# Table of minimum direct gap and ionisation energy for films that contain germanium

Minimum direct gap and ionisation energy of 10 films that contain germanium, from LDA calculations in VASP 6.6.1. Before these calculations, all structures were relaxed with PBE.

```
crystal,crystal structure,film,minimum direct gap (eV),ionisation energy (eV)
SiGe(11-20),P-3m1,"11.9 Å, H-capped",0.92,4.59
SiGe2Pb(100),Pmn2_1,8.4 Å,0.29,4.85
Si2Ge(11-20),P3m1,"5.9 Å, H-capped",1.43,4.92
GeSn3(11-20),P3m1,"6.8 Å, H-capped",1.16,5.12
Ge2TeS(010),Cm,8.1 Å,1.08,5.17
Si5Ge(100),Imm2,"3.9 Å, H-capped",1.99,5.22
GeSe2(110),I-42d,10.7 Å,1.34,6.30
LiGeBO4(100),I-4,9.1 Å,3.27,7.50
ZrGeO4(001),I4_1/a,10.7 Å,3.57,7.84
GeO2(110),rutile,15.9 Å,1.18,8.13
```

Ionisation energy is highest for GeO2(110) (8.13 eV) and lowest for SiGe(11-20) (4.59 eV). Minimum direct gap and ionisation energy tend to rise together in this table. Against the trend, Si5Ge(100) has a larger minimum direct gap than GeO2(110), 1.99 eV against 1.18 eV, while its ionisation energy of 5.22 eV is lower than the 8.13 eV of GeO2(110).